## Table of densities of states near the Fermi level for crystals of three elements

Table lists 10 crystals of three elements with densities of states near the Fermi level, calculated with LDA in FLEUR MaX-R8.1. Input structures: relaxed with PBEsol. Mean atomic mass: taken from the formula, not computed.

| crystal | structure | mean atomic mass (u) | DOS within 0.2 eV of the Fermi level (states/eV per atom) |
|---|---|---|---|
| TaNb2N3 | P-6m2 | 68.1 | 0.099 |
| CoNiSi4 | P4/mmm | 38.3 | 0.181 |
| NbW4C5 | P-6m2 | 88.8 | 0.262 |
| BaVO3 | cubic perovskite | 47.3 | 0.337 |
| In2BiAs | P-4m2 | 128.4 | 0.421 |
| CaNi2P2 | I4/mmm | 43.9 | 0.422 |
| LuRu2Si2 | I4/mmm | 86.7 | 0.506 |
| Zr2PbO3 | P-6m2 | 72.9 | 0.549 |
| ZrVSi2 | P2_1/m | 49.6 | 0.637 |
| V6GePb | P-6m2 | 73.2 | 1.283 |

- Of all entries, V6GePb has the highest density of states near the Fermi level and TaNb2N3 the lowest (1.283 states/eV per atom and 0.099 states/eV per atom).
- In this set, density of states near the Fermi level does not follow mean atomic mass in any clear way.
- Mean density of states near the Fermi level: 0.752 states/eV per atom for the 3 crystals that contain vanadium, 0.349 states/eV per atom for the others.